**Density of states near the Fermi level and mean nearest-neighbour distance results for sheets that contain tellurium**

This record gives calculated density of states near the Fermi level and mean nearest-neighbour distance for 16 sheets that contain tellurium. The calculations were run in the unnamed code with rVV10.

```json
[
  {"crystal": "Zr2TiTe6", "form": "2 layers", "DOS within 0.2 eV of the Fermi level (states/eV per atom)": 0.35, "mean nearest-neighbour distance (Å)": 2.87},
  {"crystal": "Ti2Te2C", "form": "single layer", "DOS within 0.2 eV of the Fermi level (states/eV per atom)": 1.04, "mean nearest-neighbour distance (Å)": 2.40},
  {"crystal": "CuTe", "form": "single layer", "DOS within 0.2 eV of the Fermi level (states/eV per atom)": 0.37, "mean nearest-neighbour distance (Å)": 2.63},
  {"crystal": "Ga2GeTe4", "form": "2 layers", "DOS within 0.2 eV of the Fermi level (states/eV per atom)": 0.30, "mean nearest-neighbour distance (Å)": 2.83},
  {"crystal": "MnGeTe3", "form": "single layer", "DOS within 0.2 eV of the Fermi level (states/eV per atom)": 0.63, "mean nearest-neighbour distance (Å)": 2.66},
  {"crystal": "Ge2Te3", "form": "single layer", "DOS within 0.2 eV of the Fermi level (states/eV per atom)": 0.57, "mean nearest-neighbour distance (Å)": 2.68},
  {"crystal": "TaTeS", "form": "single layer", "DOS within 0.2 eV of the Fermi level (states/eV per atom)": 1.04, "mean nearest-neighbour distance (Å)": 2.61},
  {"crystal": "B2TeC", "form": "4 layers", "DOS within 0.2 eV of the Fermi level (states/eV per atom)": 0.25, "mean nearest-neighbour distance (Å)": 1.80},
  {"crystal": "Sn2TeSeS2", "form": "2 layers", "DOS within 0.2 eV of the Fermi level (states/eV per atom)": 0.25, "mean nearest-neighbour distance (Å)": 2.71},
  {"crystal": "SiPbTeSe2", "form": "single layer", "DOS within 0.2 eV of the Fermi level (states/eV per atom)": 0.38, "mean nearest-neighbour distance (Å)": 2.72},
  {"crystal": "Zr2Te3Se", "form": "2 layers", "DOS within 0.2 eV of the Fermi level (states/eV per atom)": 0.21, "mean nearest-neighbour distance (Å)": 2.84},
  {"crystal": "GePbTeSe2", "form": "turned 180°, Se over Se", "DOS within 0.2 eV of the Fermi level (states/eV per atom)": 0.67, "mean nearest-neighbour distance (Å)": 2.79},
  {"crystal": "MgSiTe3", "form": "single layer", "DOS within 0.2 eV of the Fermi level (states/eV per atom)": 0.45, "mean nearest-neighbour distance (Å)": 2.82},
  {"crystal": "CrTe2", "form": "single layer", "DOS within 0.2 eV of the Fermi level (states/eV per atom)": 0.62, "mean nearest-neighbour distance (Å)": 2.73},
  {"crystal": "Si2Te", "form": "single layer", "DOS within 0.2 eV of the Fermi level (states/eV per atom)": 0.14, "mean nearest-neighbour distance (Å)": 2.44},
  {"crystal": "GaGeSbTe4", "form": "turned 180°, Te over Ga", "DOS within 0.2 eV of the Fermi level (states/eV per atom)": 0.69, "mean nearest-neighbour distance (Å)": 2.91}
]
```

Across these crystals, the mean nearest-neighbour distance gave no useful indication of the density of states near the Fermi level. The largest mean nearest-neighbour distance in the table belonged to GaGeSbTe4, at 2.91 Å, and the smallest to B2TeC, at 1.80 Å. The mean nearest-neighbour distance of Ga2GeTe4 (2.83 Å) was close to that of GePbTeSe2 (2.79 Å), while the density of states near the Fermi level differed markedly, at 0.30 states/eV per atom and 0.67 states/eV per atom.